Computed density of states near the Fermi level and density across crystals of four elements

Using GPAW 26.7.0 and PBEsol, we calculated the density of states near the Fermi level and density of 13 crystals of four elements, and the table that follows lists them for each crystal. Keep in mind that these calculations say nothing about whether every crystal here can be made, and some are known only on paper.

```
crystal	structure	DOS within 0.2 eV of the Fermi level (states/eV per atom)	density (g/cm³)
Al4NiPtRu2	P4/mmm	0.3	8.909
LiInAgPd	F-43m	0.3	8.637
ZrTaAlC	P-3m1	0.3	8.346
InAgAu2Sn2	Immm	0.4	11.205
CrAl2FeGe2	P-4m2	0.4	5.823
NbCr2AlTe6	R3	0.5	6.930
ZnCoSi2As2	R3m	0.5	5.711
BaSrCo2O6	P4/mmm	0.7	6.445
Ti2Ru2CN	I-4m2	0.7	7.829
NiCu2SnSe4	I-4	0.7	5.974
Ti3Nb3SiGe2	P-62m	0.8	6.918
MnFe2Co5Pt2	P4mm	1.0	11.936
Co3Ni3PtW	P-4m2	1.1	13.168
```

As for the density, the two ends of the range are marked by Co3Ni3PtW with 13.168 g/cm³ and by ZnCoSi2As2 with 5.711 g/cm³. Knowing the density of states near the Fermi level of a crystal here tells you little about its density, since the two show no clear connection. For the 3 crystals in the table that contain platinum, the density averages 11.338 g/cm³. The other crystals have a mean density of 7.382 g/cm³.